# Project table of crystals of two elements with longitudinal speed of sound, Young's modulus and Debye temperature

This table holds the longitudinal speed of sound, Young's modulus and Debye temperature for 16 crystals of two elements. None of it is measured: the numbers were computed with PET-OMAD-S, using UPET.

```
crystal   structure  longitudinal speed of sound (km/s)  Young's modulus (GPa)  elastic Debye temperature (K)
WN        NiAs type                               6.382                    552                         561.09
MoN2       P6_3/mmc                               8.768                    467                         789.83
NiB            Cmcm                               7.555                    294                         653.43
ZrN       NiAs type                               7.252                    291                         574.31
HfB       rock salt                               5.303                    268                         423.00
NbMo3        P4/mmm                               5.837                    218                         379.51
Ta2P3          Pnma                               5.224                    197                         371.48
VZn3     Cu3Au type                               5.379                    175                         417.10
NbW       CsCl type                               4.647                    172                         279.88
GaIr           Pnma                               4.352                    171                         282.45
Si3Ge          P3m1                               6.791                    120                         469.20
AuPt           R-3m                               3.630                    109                         184.37
CdS       rock salt                               4.532                     93                         298.83
Si5Sn3           Pm                               5.049                     81                         313.35
Ag3Bi    Cu3Au type                               3.165                     63                         178.24
LiCu         P4/mmm                               4.048                     43                         262.52
```

Of all the entries, WN has the highest Young's modulus, at 552 GPa, and LiCu has the lowest, at 43 GPa. The Debye temperature and the Young's modulus mostly rise together here, with a few crystals out of step. Take Si3Ge (Debye temperature 469.20 K, Young's modulus 120 GPa) and Ta2P3 (Debye temperature 371.48 K, Young's modulus 197 GPa). The first has the higher Debye temperature, but its Young's modulus is lower, which goes against the trend. Si5Sn3 and NbW likewise do not follow the tendency. Although Si5Sn3 has the higher Debye temperature of the two (313.35 K versus 279.88 K), Si5Sn3 has a lower Young's modulus, with 81 GPa versus 172 GPa for NbW.